# Computed formation energy and mean nearest-neighbour distance across crystals of four elements

The following values of formation energy and mean nearest-neighbour distance were calculated for 10 crystals of four elements with PBEsol, using VASP 6.6.1. The mean atomic mass in the table is taken from the chemical formula, not from the calculations.

```
crystal            formation energy (eV/atom)  mean atomic mass (u)  mean nearest-neighbour distance (Å)
LaSc2AlO6 (P-3m1)                     -3.1559                    35                                2.088
NaGaSi2O6 (C2/c)                      -2.5517                    24                                1.731
BaHfNiO4 (I4mm)                       -2.4245                    63                                2.056
VPb2SbO6 (Pmm2)                       -1.5985                    68                                2.003
YAlGaN3 (C2/m)                        -1.0070                    38                                2.072
ZrHf2GeS8 (R3m)                       -0.9694                    65                                2.547
ZnAg2SiS4 (Pc)                        -0.5132                    55                                2.247
Cu2AuPdSn4 (Pmm2)                     -0.2184                   113                                2.659
InAu2Sn2Pb (R3m)                      -0.1518                   159                                2.859
Ga2Sb3AsN4 (Imm2)                      0.1361                    64                                2.095
```

Ga2Sb3AsN4 shows the highest formation energy, 0.1361 eV/atom, while LaSc2AlO6 shows the lowest formation energy, -3.1559 eV/atom. Where the formation energy is higher, the mean nearest-neighbour distance is usually larger as well. VPb2SbO6 and LaSc2AlO6 run against this tendency: VPb2SbO6 has the higher formation energy (-1.5985 eV/atom against -3.1559 eV/atom), yet its mean nearest-neighbour distance is smaller (2.003 Å against 2.088 Å). The mean formation energy is -2.4326 eV/atom among the 4 crystals that contain oxygen and -0.4539 eV/atom among the others.